# Point defects in crystals that contain nickel: maximum atomic spin moment and density of states near the Fermi level

Listed here are 9 point defects in crystals that contain nickel together with their maximum atomic spin moment and density of states near the Fermi level, each obtained from a PBEsol calculation in VASP.

<table>
<tr><th>crystal</th><th>crystal structure</th><th>defect</th><th>max. spin moment of an atom (μB)</th><th>DOS within 0.4 eV of the Fermi level (states/eV per atom)</th></tr>
<tr><td>FeNi3</td><td>I4/mmm</td><td>Pt-doped, cell of 32 atoms</td><td>2.77</td><td>0.99</td></tr>
<tr><td>Fe2Ni</td><td>I4/mmm</td><td>5.56% Co</td><td>2.49</td><td>0.90</td></tr>
<tr><td>AlNi</td><td>CsCl type</td><td>12.5% Cr</td><td>0.77</td><td>0.45</td></tr>
<tr><td>Co3Ni3Pt2</td><td>Pmmm</td><td>Mn-doped, cell of 32 atoms</td><td>3.29</td><td>1.23</td></tr>
<tr><td>BaNiS2</td><td>P4/nmm</td><td>25% Fe</td><td>2.15</td><td>0.52</td></tr>
<tr><td>Al4CoNi3</td><td>Im-3m</td><td>Ni-on-Al antisite, cell of 32 atoms</td><td>0.62</td><td>0.54</td></tr>
<tr><td>FeNiB2</td><td>Amm2</td><td>25% Co</td><td>1.01</td><td>0.47</td></tr>
<tr><td>Co3NiB2</td><td>Cmmm</td><td>B vacancy, cell of 35 atoms</td><td>1.26</td><td>1.02</td></tr>
<tr><td>Fe3Co2Ni7</td><td>Pmmm</td><td>14.3% Au</td><td>2.81</td><td>0.91</td></tr>
</table>

The highest density of states near the Fermi level in the set belongs to Mn-doped Co3Ni3Pt2 (1.23 states/eV per atom), and the lowest belongs to AlNi with 12.5% Cr (0.45 states/eV per atom). There is a broad tendency for the density of states near the Fermi level to follow the maximum atomic spin moment, so that a larger maximum atomic spin moment mostly comes with a higher density of states near the Fermi level. Not every pair follows it, however. For Fe2Ni with 5.56% Co the maximum atomic spin moment is 2.49 μB and for the B vacancy in Co3NiB2 it is 1.26 μB, so Fe2Ni with 5.56% Co has the larger maximum atomic spin moment, but its density of states near the Fermi level of 0.90 states/eV per atom is lower than the 1.02 states/eV per atom found for the B vacancy in Co3NiB2. The 4 crystals that contain cobalt have a mean density of states near the Fermi level of 0.93 states/eV per atom, while the remaining ones average 0.67 states/eV per atom.